For 18 crystals of space group Pm-3, the lattice parameter a, Debye temperature and density were computed with UPET 0.3.1 using PET-MAD-S 1.6. The values are collected in the table below. The mean atomic mass is not a calculated result. It follows directly from the chemical formula.

```
crystal  mean atomic mass (u)  a (Å)  elastic Debye temperature (K)  density (g/cm³)
Al7Mo                   35.60  5.008                         542.05             3.77
Nb6AlAs                 82.42  5.168                         366.47             7.93
Nb6AlIn                 87.40  5.259                         303.11             7.98
Nb7Mo                   93.29  5.238                         304.12             8.62
Nb6AlPb                 98.95  5.284                         331.53             8.91
AlGaMo6                 84.05  4.949                         479.39             9.21
AlMo6Ge                 84.41  4.947                         489.29             9.27
AlMo6Sn                 90.17  5.029                         464.17             9.42
Nb6InPb                109.93  5.340                         290.48             9.59
Nb6SnPb                110.42  5.336                         305.70             9.66
Nb6BiSb                111.02  5.324                         359.36             9.77
AlPtMo6                 99.72  4.966                         464.31            10.82
AlIrMo6                 99.36  4.956                         437.76            10.84
IrMo7                  107.98  4.991                         389.93            11.54
RhIrMo6                108.85  4.961                         349.14            11.84
PtIrMo6                120.38  4.977                         322.49            12.97
Ta7Ir                  182.36  5.189                         270.38            17.34
IrW7                   184.89  5.023                         333.87            19.38
```

- At the upper end of the Debye temperature values stands Al7Mo with 542.05 K. The lower end is held by Ta7Ir, with 270.38 K.
- Crystals with a larger lattice parameter a tend to have a lower Debye temperature.
- Counter to this trend, the lattice parameter a of Al7Mo (5.008 Å) is larger than that of AlIrMo6 (4.956 Å), and yet the Debye temperature of Al7Mo (542.05 K) is higher than that of AlIrMo6 (437.76 K).
- In the case of Nb6AlAs and PtIrMo6, the trend fails as well. With 5.168 Å, the lattice parameter a of Nb6AlAs is larger than that of PtIrMo6 (4.977 Å), whereas the Debye temperature of Nb6AlAs, at 366.47 K, is higher than the 322.49 K of PtIrMo6.